For 10 single layers, the table gives the minimum direct gap and electron affinity as we calculate them with rSCAN, using GPAW.

\begin{tabular}{lrr}
\hline
crystal & minimum direct gap (eV) & electron affinity (eV) \\
\hline
ZnH2O2 & 2.9 & 1.213 \\
CdH2O2 & 2.9 & 1.836 \\
ZnCdI4 & 2.7 & 3.984 \\
AlBP2 & 2.0 & 3.619 \\
AlBAs2 & 1.8 & 3.576 \\
SnSe & 1.7 & 3.317 \\
Bi2Se3 & 1.5 & 5.092 \\
AlBSb2 & 1.2 & 4.080 \\
Hf2Se3S & 1.1 & 5.032 \\
HfTeSe & 1.0 & 4.780 \\
\hline
\end{tabular}

The 4 crystals that contain selenium have a mean minimum direct gap of 1.3 eV, the others one of 2.2 eV. In most cases, a larger minimum direct gap goes with a smaller electron affinity. ZnCdI4 and SnSe go against this tendency: ZnCdI4 has the larger minimum direct gap (2.7 eV against 1.7 eV), yet its electron affinity is larger, 3.984 eV against 3.317 eV. A second exception involves Bi2Se3 and HfTeSe: Bi2Se3 has the larger minimum direct gap (1.5 eV against 1.0 eV), yet its electron affinity is larger than that of HfTeSe (5.092 eV against 4.780 eV).